## Crystals of space group Pm-3m that contain sulfur: density and transverse speed of sound

The table lists the density and transverse speed of sound of 14 crystals of space group Pm-3m that contain sulfur. All values were calculated with PET-OMat-S in UPET.

```
crystal  density (g/cm³)  transverse speed of sound (km/s)
Li8SeS3              2.0                             3.871
ScMn3S4              4.1                             3.266
Al4TeS3              3.5                             2.817
S                    3.1                             2.765
Na8SeS3              2.0                             2.644
Al4Te3S              4.6                             2.325
ZnSn3S4              4.9                             2.294
Cd4TeS3              6.1                             2.200
La3LuS4              6.2                             2.170
Sn3PbS4              5.6                             2.135
K8SeS3               1.9                             2.119
Sn4Te3S              5.9                             1.855
Pb4SeS3              7.5                             1.824
Pb4Se3S              7.8                             1.744
```

No crystal in the table has a transverse speed of sound above that of Li8SeS3, which is 3.871 km/s. No crystal has one below that of Pb4Se3S, which is 1.744 km/s. The transverse speed of sound and the density tend to move in opposite directions. There may be exceptions.

Not every pair follows the trend. For ScMn3S4, the transverse speed of sound is 3.266 km/s and the density is 4.1 g/cm³. For K8SeS3, they are 2.119 km/s and 1.9 g/cm³. So ScMn3S4 has the higher transverse speed of sound but the higher density. The mean transverse speed of sound is 1.901 km/s for the 3 crystals that contain lead. It is 2.575 km/s for the others. Sn3PbS4 (2.135 km/s) and K8SeS3 (2.119 km/s) are close in transverse speed of sound. In density they are far apart, at 5.6 g/cm³ and 1.9 g/cm³.